Computed defect formation energy and maximum gap near the Fermi level of point defects in crystals that contain sodium

This entry records defect formation energy and maximum gap near the Fermi level of 10 point defects in crystals that contain sodium. The values were calculated with PBEsol, using VASP.

| crystal | crystal structure | defect | defect formation energy (eV) | max. gap near the Fermi level (eV) |
|---|---|---|---|---|
| NaNbO3 | R-3 | Nb-on-Na antisite, cell of 40 atoms | 3.1 | 2.85 |
| Na2MgZnAs2 | P-4m2 | H interstitial, −2% biaxial strain in the (001) plane, cell of 25 atoms | 1.3 | 0.20 |
| NaGaO2 | R-3m | O vacancy, cell of 27 atoms | 5.3 | 2.06 |
| NaZnAs | P4/nmm | O interstitial, cell of 25 atoms | -1.6 | 0.45 |
| Na3Li3CdBr8 | C2/m | Cd-on-Na antisite (site 1 of 2), cell of 30 atoms | 3.2 | 2.92 |
| K2Na3F5 | R-3m | F vacancy (site 2 of 3), cell of 29 atoms | 6.4 | 4.81 |
| NaBiSe2 | R3m | Se-on-Bi antisite, cell of 32 atoms | 1.7 | 0.46 |
| Na3SbSe4 | I-43m | Se vacancy, cell of 31 atoms | 0.4 | 0.83 |
| BaNa2S2 | P-3m1 | Na vacancy, cell of 29 atoms | 3.0 | 3.01 |
| Na2ZnBr4 | Pnma | Br vacancy (site 1 of 3), cell of 27 atoms | 3.4 | 2.26 |

A tendency showed between maximum gap near the Fermi level and defect formation energy: the two mostly rose together. The Na vacancy in BaNa2S2 and the O vacancy in NaGaO2 did not fit the tendency. The Na vacancy in BaNa2S2 had the larger maximum gap near the Fermi level, 3.01 eV against 2.06 eV, and still the lower defect formation energy, 3.0 eV against 5.3 eV. The 3 crystals that contain zinc had a mean defect formation energy of 1.0 eV, the others one of 3.3 eV.

The energies listed are for neutral defects, where atoms were exchanged with the pure elements.